# Calculated density, formation energy and mean nearest-neighbour distance for crystals of space group R3m that contain nitrogen

Below you will find density, formation energy and mean nearest-neighbour distance of 9 crystals of space group R3m that contain nitrogen. The numbers come from PBEsol calculations run in VASP. Keep in mind that the mean atomic mass is taken from the formula rather than calculated.

| crystal | density (g/cm³) | mean atomic mass (u) | formation energy (eV/atom) | mean nearest-neighbour distance (Å) |
|---|---|---|---|---|
| Al2PN | 2.747 | 24.7 | -0.696 | 2.027 |
| ScAlB2N4 | 3.491 | 18.7 | -0.954 | 1.682 |
| ZrSi3GeSnN8 | 5.528 | 34.2 | -0.707 | 1.910 |
| Li2Cd2AsN | 5.579 | 54.6 | -0.155 | 2.336 |
| GaIn6As6N | 5.607 | 87.3 | -0.019 | 2.513 |
| GaB4Sb2N3 | 5.637 | 39.9 | 0.341 | 1.719 |
| ZrTi3MoN5 | 6.727 | 40.1 | -1.607 | 2.129 |
| YGa2InN4 | 7.239 | 49.9 | -0.426 | 2.230 |
| TaRuCN | 12.071 | 77.0 | -0.378 | 2.061 |

Sorting by mean nearest-neighbour distance mostly sorts by mean atomic mass as well: crystals with a larger mean nearest-neighbour distance generally show a higher mean atomic mass. The trend breaks for Al2PN and GaB4Sb2N3. With 2.027 Å against 1.719 Å, the mean nearest-neighbour distance of Al2PN is larger, while its mean atomic mass of 24.7 u is lower than the 39.9 u of GaB4Sb2N3. GaIn6As6N comes out on top for mean nearest-neighbour distance with 2.513 Å, while ScAlB2N4 sits at the bottom with 1.682 Å.

These results say nothing about whether each crystal can be made. A few of them exist only on paper.